Density of states near the Fermi level and surface energy for a set of films that contain arsenic

Listed below are 12 films that contain arsenic. For each, the density of states near the Fermi level and surface energy were obtained by calculation with PBEsol in GPAW.

```
crystal	crystal structure	film	DOS within 0.2 eV of the Fermi level (states/eV per atom)	surface energy (J/m²)
Co2AsI(11-20)	P-6m2	7.2 Å	1.231	0.6
Ti4ZnAs4Se(001)	I4/mmm	5.1 Å	1.063	0.7
ZrNi4As2(001)	P4_2/mnm	3.7 Å	1.006	1.7
LuNi4As2(001)	P4_2/mnm	7.4 Å	0.893	1.8
GaNi2As(100)	Pmn2_1	5.1 Å	0.659	1.6
Ni2BiAs(11-20)	P-6m2	3.8 Å	0.582	0.6
WAs2(100)	C2/m	15.8 Å	0.562	1.4
NiRhAs(100)	P4/nmm	8.9 Å	0.536	1.8
Cu2AsBr(11-20)	P3m1	8.9 Å	0.517	0.1
Cu2As(100)	P4/nmm	7.5 Å	0.510	1.0
NbSiAs(100)	P4/nmm	8.7 Å	0.493	2.1
RbZrFeAs2(100)	I-4m2	4.2 Å	0.468	0.8
```

The highest density of states near the Fermi level in the table belongs to Co2AsI(11-20), with 1.231 states/eV per atom, and the lowest to RbZrFeAs2(100), with 0.468 states/eV per atom. A relation between the density of states near the Fermi level and the surface energy is not apparent from these data.